Below are maximum gap near the Fermi level and maximum atomic spin moment for 6 point defects in crystals that contain scandium. All values come from PW91 calculations run in SIESTA. The calculations start from structures that had already been relaxed with PBE.

| crystal | crystal structure | defect | max. gap near the Fermi level (eV) | max. spin moment of an atom (μB) |
|---|---|---|---|---|
| Sc2SeC | R3m | Sc vacancy (7-fold site), cell of 27 atoms | 0.470 | 1.3 |
| ScInCdO4 | R3m | Cd vacancy, cell of 27 atoms | 1.331 | 0.5 |
| ScGaCu2O4 | P-3m1 | Ga vacancy, cell of 31 atoms | 1.515 | 0.3 |
| Sc2ZnGeO6 | R3 | 4.17% F | 1.976 | 0.3 |
| ScAlN2 | P3m1 | Cu interstitial, cell of 37 atoms | 2.048 | 0.2 |
| ScAlCl6 | R-3 | Hg-doped, cell of 32 atoms | 2.616 | 0.1 |

For most crystals, the larger the maximum gap near the Fermi level, the smaller the maximum atomic spin moment. At 2.616 eV, the maximum gap near the Fermi level of Hg-doped ScAlCl6 is the largest in the table. At 0.470 eV, that of the Sc vacancy in Sc2SeC is the smallest.